We calculated the density, lattice parameter c and mean nearest-neighbour distance of 8 crystals of space group P-31m that contain tin. The calculations used PBEsol and were run in GPAW. Unlike the other columns, the mean atomic mass was not calculated. It is taken from the formula.

| crystal | mean atomic mass (u) | density (g/cm³) | c (Å) | mean nearest-neighbour distance (Å) |
|---|---|---|---|---|
| Zr10AlGaSn6 | 96 | 7.646 | 5.82 | 2.84 |
| CuAuSn2 | 124 | 10.081 | 5.26 | 2.69 |
| Zr10AlCd6Sn | 96 | 7.621 | 5.78 | 2.88 |
| AuPdSn2 | 135 | 10.727 | 5.60 | 2.77 |
| Zr10AlSnPb6 | 128 | 9.703 | 5.91 | 2.90 |
| Zr10AlIn6Sn | 97 | 7.552 | 5.85 | 2.88 |
| Zr10AlSi6Sn | 68 | 6.145 | 5.64 | 2.75 |
| MgSn2Br6 | 82 | 4.466 | 6.29 | 2.75 |

The highest density belongs to AuPdSn2, at 10.727 g/cm³. The lowest belongs to MgSn2Br6, at 4.466 g/cm³. The density and the mean atomic mass tend to rise together. A higher density usually comes with a higher mean atomic mass. Compare Zr10AlGaSn6 with Zr10AlIn6Sn. The density is 7.646 g/cm³ for Zr10AlGaSn6 and 7.552 g/cm³ for Zr10AlIn6Sn. The mean atomic mass is 96 u for Zr10AlGaSn6 and 97 u for Zr10AlIn6Sn, so it is lower for the crystal with the higher density.

Some of these crystals exist only on paper. The calculations do not show whether all of them can be made.